**Table of phonon-limited electron mobility at 300 K, transverse speed of sound and effective electron mass for crystals that contain aluminium**

This table records the phonon-limited electron mobility at 300 K, transverse speed of sound and effective electron mass calculated for 7 crystals that contain aluminium. Quantum ESPRESSO 7.5 was used with PBEsol throughout. For the mobility, the bands were fitted to HSE06 in VASP, and the electron–phonon couplings come from a GGA in Quantum ESPRESSO.

```
crystal,structure,electron mobility at 300 K (cm²/(V s)),transverse speed of sound (km/s),electron mass (mₑ)
ScAl2N3,P3m1,62.9,4.3,1.0
Al2GaN3,P-3m1,502.4,6.0,0.4
AlBSbP,P3m1,637.3,3.8,0.3
Ga3AlN4,P-43m,1269.1,4.5,0.2
Al2InN3,P3m1,788.0,4.2,0.2
AlIn2N3,P-3m1,1317.6,4.0,0.1
InAlN2,R3m,1195.3,3.7,0.1
```

Where the effective electron mass was larger, the phonon-limited electron mobility at 300 K was usually lower. One counterexample was Ga3AlN4, whose effective electron mass of 0.2 mₑ was larger than that of InAlN2, at 0.1 mₑ. Its phonon-limited electron mobility at 300 K, 1269.1 cm²/(V s), was nevertheless higher than the 1195.3 cm²/(V s) found for InAlN2. A mean effective electron mass of 0.1 mₑ was found for the 3 crystals that contain indium, compared with 0.5 mₑ for the remaining ones.